The following table covers 16 crystals of four elements and gives their density, minimum direct gap and mean nearest-neighbour distance as calculated with r2SCAN-L in VASP 6.6.1. The calculations do not produce the mean atomic mass. The formula determines it.

| crystal | structure | density (g/cm³) | mean atomic mass (u) | minimum direct gap (eV) | mean nearest-neighbour distance (Å) |
|---|---|---|---|---|---|
| Ba2LaTaO6 | R-3 | 7.082 | 69 | 3.95 | 2.186 |
| AlGa2InAs4 | P-42m | 4.964 | 73 | 0.71 | 2.489 |
| LiAlC2O6 | R-3 | 2.965 | 15 | 5.49 | 1.441 |
| ZnSnAsP | R3m | 5.000 | 72 | 0.19 | 2.469 |
| AlGa2InP4 | P-42m | 3.897 | 51 | 1.65 | 2.393 |
| Mg4CdSe3S2 | I-4m2 | 3.394 | 51 | 2.45 | 2.506 |
| AlAg2BSe4 | I-4 | 5.363 | 71 | 1.64 | 2.273 |
| Ga2CdSiAs4 | I-42m | 5.093 | 72 | 0.56 | 2.428 |
| Ti2SiGeO8 | I-4m2 | 4.420 | 27 | 2.77 | 1.734 |
| AlGaB2N4 | R3m | 4.295 | 22 | 3.67 | 1.665 |
| Hf2SiGeO8 | I-4m2 | 7.254 | 49 | 5.10 | 1.759 |
| KAlC2O6 | R-3 | 2.718 | 19 | 5.25 | 1.494 |
| Zr2SiGeO8 | I-4m2 | 4.977 | 34 | 4.97 | 1.764 |
| CsAlC2O6 | R-3 | 3.553 | 28 | 5.08 | 1.526 |
| Na2AlBSe4 | I-4 | 3.638 | 50 | 3.12 | 2.326 |
| AlAu2BSe4 | I-4 | 7.102 | 93 | 0.55 | 2.266 |

LiAlC2O6 tops the table in minimum direct gap with 5.49 eV. ZnSnAsP sits at the bottom with 0.19 eV. In general, where the minimum direct gap is larger, the mean atomic mass is lower. One exception is Hf2SiGeO8 compared with AlGaB2N4. Its minimum direct gap is larger (5.10 eV against 3.67 eV), while its mean atomic mass is higher (49 u against 22 u).